We calculated the mean nearest-neighbour distance and density of 13 crystals that contain lead. The method was PBEsol, and the runs were done in VASP 6.6.1. Keep in mind that the mean atomic mass is not computed. It is fixed by the formula.

| crystal | mean nearest-neighbour distance (Å) | density (g/cm³) | mean atomic mass (u) |
|---|---|---|---|
| KPbAs (P6_3/mmc) | 3.140 | 5.3 | 107 |
| MnPb (P2_13) | 2.808 | 11.2 | 131 |
| Ni3Pt3Pb2 (P-4m2) | 2.745 | 16.1 | 147 |
| HfGe2Pb (P-4m2) | 2.655 | 7.4 | 133 |
| ZnHg2PbSe4 (R3m) | 2.617 | 7.0 | 124 |
| AlCo3Pb2 (I4/mmm) | 2.616 | 11.4 | 103 |
| Ge2Pb (P3m1) | 2.591 | 7.0 | 117 |
| SnPb2C (P-4m2) | 2.513 | 8.6 | 136 |
| Si10GePb (Cm) | 2.379 | 3.6 | 47 |
| Si2Pb5C3 (Cm) | 2.216 | 8.8 | 113 |
| TiPbSeO2 (Pmm2) | 2.151 | 7.0 | 73 |
| CaHf2PbO6 (Amm2) | 2.120 | 8.7 | 70 |
| BaPbH6 (R-3m) | 2.044 | 5.5 | 44 |

The mean nearest-neighbour distance and the mean atomic mass tend to move together. A larger mean nearest-neighbour distance usually comes with a higher mean atomic mass. There can be exceptions. Compare KPbAs with SnPb2C. The mean nearest-neighbour distance is 3.140 Å for KPbAs and 2.513 Å for SnPb2C. The mean atomic mass is 107 u for KPbAs and 136 u for SnPb2C. So here the trend breaks, since the mean atomic mass of KPbAs is lower. KPbAs has the largest mean nearest-neighbour distance here, 3.140 Å. BaPbH6 has the smallest, 2.044 Å.